Minimum direct gaps of selected crystals of space group Cmcm that contain oxygen

The table lists the minimum direct gaps of 6 crystals of space group Cmcm that contain oxygen, calculated with PBE in CP2K 2026.2. The geometries used here come from relaxations with PBEsol. The mean atomic mass needs no calculation beyond the formula itself.

| crystal | mean atomic mass (u) | minimum direct gap (eV) |
|---|---|---|
| MgZr2O5 | 35.84 | 4.6 |
| LiH2ClO | 12.08 | 5.7 |
| MgHf2O5 | 57.66 | 5.0 |
| NbCuO3 | 40.89 | 0.2 |
| Li2CrO4 | 18.55 | 2.4 |
| MgTi2O5 | 25.00 | 2.9 |

The extremes of minimum direct gap are LiH2ClO with 5.7 eV and NbCuO3 with 0.2 eV. In this table the mean atomic mass and the minimum direct gap show no clear relation. The minimum direct gap increases steadily down the group in MgTi2O5 2.9 eV, MgZr2O5 4.6 eV, MgHf2O5 5.0 eV.